Calculated densities of states near the Fermi level across crystals of two elements

Calculations with PBE+SOC in VASP supply the densities of states near the Fermi level of 8 crystals of two elements, which the following table sets side by side. Before these calculations, PBEsol relaxes the crystal structures. The mean atomic mass is simple arithmetic on the formula, not an output of the calculations.

```
crystal          DOS within 0.2 eV of the Fermi level (states/eV per atom)  mean atomic mass (u)
SnPb (Pmma)                                                           0.14                   163
W2Mo (I4/mmm)                                                         0.49                   155
VW3 (Cmmm)                                                            0.46                   151
TaP (WC type)                                                         0.14                   106
In2O (Pn-3m)                                                          0.51                    82
IrO2 (rutile)                                                         0.46                    75
Al3Mo2 (I4/mmm)                                                       0.55                    55
RuO2 (rutile)                                                         0.56                    44
```

Crystals with a higher density of states near the Fermi level mostly have a lower mean atomic mass. Compare W2Mo with TaP. The density of states near the Fermi level is higher for W2Mo, 0.49 states/eV per atom against 0.14 states/eV per atom, and still the mean atomic mass of W2Mo is higher: 155 u against 106 u. On average, the density of states near the Fermi level comes to 0.51 states/eV per atom for the 3 crystals that contain oxygen and to 0.36 states/eV per atom for the rest.